We calculated the maximum atomic spin moments of 11 crystals of three elements with r2SCAN in Quantum ESPRESSO 7.5. The table gives the values. Structural relaxation had been carried out earlier with PBE+D3(BJ), and the relaxed structures were used as given. The mean atomic mass in the table was not a result of the calculations but followed from the formula of each crystal.

```
crystal	mean atomic mass (u)	max. spin moment of an atom (μB)
NbMnS4 (P-6m2)	46	3.14
NbFeS4 (P-6m2)	46	2.53
NiPS3 (C2/m)	37	1.37
VMoS4 (P-6m2)	46	0.97
VWS4 (P-6m2)	61	0.96
VWS4 (P-3m1)	61	0.96
TiIrBr6 (C2)	90	0.87
TiIrBr6 (C2/c)	90	0.84
TiNbI8 (C2)	116	0.79
NbReS4 (P-6m2)	68	0.49
TaReS4 (P-6m2)	83	0.00
```

The largest maximum atomic spin moment in the table was found for NbMnS4 (3.14 μB), the smallest maximum atomic spin moment for TaReS4 (0.00 μB). A higher mean atomic mass tended to go with a smaller maximum atomic spin moment in this set. TiIrBr6 (C2) did not follow this tendency. Its mean atomic mass was higher than that of NbReS4 (90 u against 68 u), yet its maximum atomic spin moment was larger, at 0.87 μB against 0.49 μB. Splitting the table gave a mean maximum atomic spin moment of 1.74 μB for the 4 crystals that contain niobium and of 0.85 μB for the rest.